## Band gaps for a set of crystals that contain calcium

I calculated the band gaps of 14 crystals that contain calcium with GLLB-SC, using GPAW, and collected the results in the table below. The structures used here had already been relaxed with PBEsol. The mean atomic mass follows from the chemical formula alone, so it is not a computed result.

```
crystal                    band gap (eV)  mean atomic mass (u)
CsCaH3 (cubic perovskite)            6.5                 35.20
CaC2 (I4/mmm)                        2.9                 21.37
CaCl2 (fluorite)                     8.5                 36.99
CaH2 (Pnma)                          5.8                 14.03
CaSnO3 (cubic perovskite)            4.0                 41.36
CaSb2O6 (P-31m)                      5.6                 42.18
Ca2AsI (R-3m)                        2.9                 70.49
Ca2SnO4 (Pbam)                       5.6                 37.55
Ca3In2As4 (Pnnm)                     0.8                 72.17
CaCd2Sb2 (P-3m1)                     0.4                101.68
Ca5As3H (P6_3/mcm)                   1.4                 47.35
CaZnTeSe (R3m)                       2.6                 78.01
Sr3CaF8 (Pm-3m)                     12.8                 37.91
CaMg2CdI2N2 (Cmm2)                   2.4                 60.36
```

The band gap and the mean atomic mass tend to run against each other: where the band gap is larger, the mean atomic mass is mostly lower. This does not hold for Sr3CaF8 and CaC2: Sr3CaF8 has the larger band gap of the two, 12.8 eV against 2.9 eV, and still the higher mean atomic mass, 37.91 u against 21.37 u.

I split the table into the 3 crystals that contain arsenic and the others. The mean band gap is 1.7 eV for the first group and 5.2 eV for the second. The band gap ranges from 0.4 eV for CaCd2Sb2 up to 12.8 eV for Sr3CaF8.